The band gap and effective hole mass shown in the table for 9 crystals that contain tantalum are not measured but computed, using r2SCAN as implemented in VASP 6.6.1. The structures used here were not relaxed with the same method but had been relaxed beforehand with LDA.

| crystal | band gap (eV) | hole mass (mₑ) |
|---|---|---|
| Li7TaO6 (R3) | 5.08 | 1.2 |
| K2Li8TaNbO10 (P1) | 4.63 | 2.2 |
| YScTa2O8 (C2) | 4.32 | 2.1 |
| ScTaO4 (I-4m2) | 3.24 | 1.7 |
| LuTaO4 (I-4m2) | 3.23 | 2.9 |
| YTaO4 (I-4m2) | 3.12 | 2.8 |
| Ca2TaBiO6 (I4/m) | 2.75 | 0.5 |
| TaVSb2O10 (Cm) | 1.45 | 2.2 |
| TaMnAlCo (F-43m) | 0.47 | 0.7 |

Of all the crystals in the table, LuTaO4 has the largest effective hole mass, at 2.9 mₑ, whereas Ca2TaBiO6 has the smallest effective hole mass, at 0.5 mₑ. Comparing the effective hole mass with the band gap across the table, we find no consistent pattern connecting them.